Effective electron mass and band gap calculated for crystals that contain yttrium

Using VASP, the effective electron mass and band gap of the 13 crystals that contain yttrium collected in this table were computed with rSCAN. For every crystal, the structure entering these calculations had first been relaxed with PBEsol. As for the mean atomic mass, it is fixed by the formula and does not depend on the calculations.

```
crystal              electron mass (mₑ)  band gap (eV)  mean atomic mass (u)
La5YO9 (R3)                       1.191           4.32                    62
LaYSc2O6 (I-42m)                  0.953           3.75                    41
YNbO4 (Cmmm)                      0.856           2.69                    41
YScAl2O6 (R3)                     0.841           5.15                    28
YScAl2O6 (Fm-3m)                  0.706           2.12                    28
LaYAl2O6 (I-42m)                  0.639           4.21                    38
YAlO3 (R32)                       0.532           4.92                    33
LaYAl2O6 (Fm-3m)                  0.508           3.64                    38
LuYAl2O6 (Fm-3m)                  0.467           3.53                    41
YSc4In2N7 (Cm)                    0.403           1.26                    43
Y2Ga3N5 (I4/mmm)                  0.286           0.85                    46
Rb2LuYMg8Sb8 (C2/m)               0.282           0.57                    80
Y2In3N5 (I4/mmm)                  0.162           0.94                    59
```

There is a general tendency for the effective electron mass to be larger where the band gap is larger. This does not hold for YAlO3 compared with YNbO4. With a larger band gap, 4.92 eV versus 2.69 eV, YAlO3 nonetheless has a smaller effective electron mass, 0.532 mₑ versus 0.856 mₑ. Another exception concerns LaYAl2O6 (Fm-3m) and YScAl2O6 (Fm-3m): LaYAl2O6 (Fm-3m) has the larger band gap of the two (3.64 eV versus 2.12 eV), yet its effective electron mass (0.508 mₑ) is smaller than that of YScAl2O6 (Fm-3m) (0.706 mₑ). Of all entries, Rb2LuYMg8Sb8 has the smallest band gap at 0.57 eV, whereas YScAl2O6 (R3) reaches 5.15 eV, the largest band gap listed. The 9 crystals that contain oxygen have a mean band gap of 3.81 eV, compared with 0.91 eV for the rest.